A survey of crystals of the CsCl type that contain magnesium: computed maximum zone-centre phonon frequency without LO shift, lattice parameter a and density

Calculations with SIESTA at the AM05 level supply the maximum zone-centre phonon frequency without LO shift, lattice parameter a and density of the 7 crystals of the CsCl type that contain magnesium assembled in the table. The column of mean atomic masses derives from the formulas and not from the calculations.

<table>
<tr><th>crystal</th><th>mean atomic mass (u)</th><th>max. phonon at Γ, no LO shift (cm⁻¹)</th><th>a (Å)</th><th>density (g/cm³)</th></tr>
<tr><td>LiMg</td><td>16</td><td>354.8</td><td>3.4217</td><td>1.30</td></tr>
<tr><td>YMg</td><td>57</td><td>236.8</td><td>3.7703</td><td>3.51</td></tr>
<tr><td>MgMn</td><td>40</td><td>301.4</td><td>3.1957</td><td>4.03</td></tr>
<tr><td>LaMg</td><td>82</td><td>210.4</td><td>3.9216</td><td>4.49</td></tr>
<tr><td>MgIn</td><td>70</td><td>185.0</td><td>3.5952</td><td>4.97</td></tr>
<tr><td>MgAg</td><td>66</td><td>227.2</td><td>3.2958</td><td>6.13</td></tr>
<tr><td>MgPd</td><td>65</td><td>250.4</td><td>3.1559</td><td>6.91</td></tr>
</table>

On the whole, the mean atomic mass and the maximum zone-centre phonon frequency without LO shift move in opposite directions: where the mean atomic mass is higher, the maximum zone-centre phonon frequency without LO shift is usually lower. A counterexample is provided by LaMg, whose mean atomic mass is higher than that of MgIn (82 u against 70 u) while its maximum zone-centre phonon frequency without LO shift is higher (210.4 cm⁻¹ against 185.0 cm⁻¹). MgIn has the lowest maximum zone-centre phonon frequency without LO shift in the table, 185.0 cm⁻¹, whereas that of LiMg, 354.8 cm⁻¹, is the highest.